Transverse speed of sound, Poisson's ratio and elastic constant C44 of crystals of space group P3m1

Using UPET and PET-OMat-S, the transverse speed of sound, Poisson's ratio and elastic constant C44 were calculated for 11 crystals of space group P3m1, as listed in the table below.

| crystal | transverse speed of sound (km/s) | Poisson's ratio | C44 (GPa) |
|---|---|---|---|
| Al2In4Sb3N3 | 1.4 | 0.4011 | 11.61 |
| InAu2SnSb | 0.6 | 0.4700 | 7.44 |
| Si5Pb | 2.9 | 0.2720 | 29.57 |
| Al3CoNiRu | 3.6 | 0.2890 | 74.69 |
| CoSnN2 | 2.2 | 0.3754 | 13.28 |
| FeCo2Ni | 2.8 | 0.3038 | 54.69 |
| VSnPbC | 1.9 | 0.3061 | 21.44 |
| Hg6TeSeS4 | 1.4 | 0.3496 | 12.29 |
| Mg2Cd4Se3S3 | 2.0 | 0.3500 | 14.88 |
| AlGa2SbP2 | 3.0 | 0.2576 | 32.22 |
| CoRhBiAs | 1.7 | 0.3815 | 48.54 |

The Poisson's ratio mostly falls as the transverse speed of sound rises. CoSnN2 and VSnPbC go against this: CoSnN2 has a transverse speed of sound of 2.2 km/s and VSnPbC one of 1.9 km/s, but the Poisson's ratio is 0.3754 for CoSnN2 and 0.3061 for VSnPbC, so that of CoSnN2 is higher. For the 3 crystals that contain tin, the mean Poisson's ratio is 0.3838, while the other crystals average 0.3256. The Poisson's ratio ranges from 0.2576 for AlGa2SbP2 up to 0.4700 for InAu2SnSb.